## Calculated ionisation energy, electron affinity and minimum direct gap of films with (100) faces that contain oxygen

The following table summarises the ionisation energy, electron affinity and minimum direct gap of 16 films with (100) faces that contain oxygen, each calculated with RPBE as implemented in GPAW 26.7.0. The crystal structures used here had been relaxed beforehand with PBEsol.

| crystal | crystal structure | film | ionisation energy (eV) | electron affinity (eV) | minimum direct gap (eV) |
|---|---|---|---|---|---|
| AgIO4(100) | I-42m | 13.0 Å | 6.48 | 6.1 | 0.4 |
| Li2GeO3(100) | Cmc2_1 | 9.6 Å | 6.04 | 2.1 | 3.9 |
| SnSiO4(100) | I-4 | 10.5 Å | 7.82 | 5.1 | 2.7 |
| ZrO2(100) | – | 8 Å, O at the surface | 7.19 | 3.5 | 3.7 |
| Ga2O3(100) | C2/m | 11.9 Å | 7.02 | 4.8 | 2.3 |
| AlGa3O6(100) | – | 12 Å, Al at the surface | 6.73 | 4.1 | 2.6 |
| SiO2(100) | Pna2_1 | 5.1 Å | 8.26 | 2.5 | 5.8 |
| Zr3Se2O4(100) | – | 8 Å, Se at the surface | 6.31 | 4.4 | 2.1 |
| TaNO(100) | C2/m | 12.4 Å | 6.78 | 4.7 | 2.3 |
| GeSnO4(100) | P-42_1m | 4.6 Å | 8.27 | 5.6 | 2.8 |
| Al3InO6(100) | – | 12 Å, In at the surface | 6.34 | 3.1 | 3.2 |
| Sr2ZrTiO6(100) | I4/m | 11.2 Å | 6.03 | 3.1 | 3.0 |
| Al3GaO6(100) | – | 12 Å, Ga at the surface | 6.98 | 3.1 | 4.0 |
| HfO2(100) | P4_2/nmc | 8.9 Å | 4.87 | 1.7 | 3.3 |
| Al2O3(100) | – | 12 Å, Al at the surface | 6.77 | 2.2 | 4.7 |
| Ga3InO6(100) | – | 12 Å, In at the surface | 6.71 | 4.5 | 2.2 |

Looking down the table, one sees that the electron affinity mostly runs opposite to the minimum direct gap: crystals with a larger minimum direct gap usually have a smaller electron affinity. A comparison of GeSnO4(100) with Zr3Se2O4(100) runs against this tendency: GeSnO4(100) has a larger minimum direct gap (2.8 eV against 2.1 eV), and yet its electron affinity, 5.6 eV, is larger than the 4.4 eV of Zr3Se2O4(100). Of all entries, SiO2(100) shows the largest minimum direct gap, at 5.8 eV, while AgIO4(100) shows the smallest minimum direct gap, at 0.4 eV.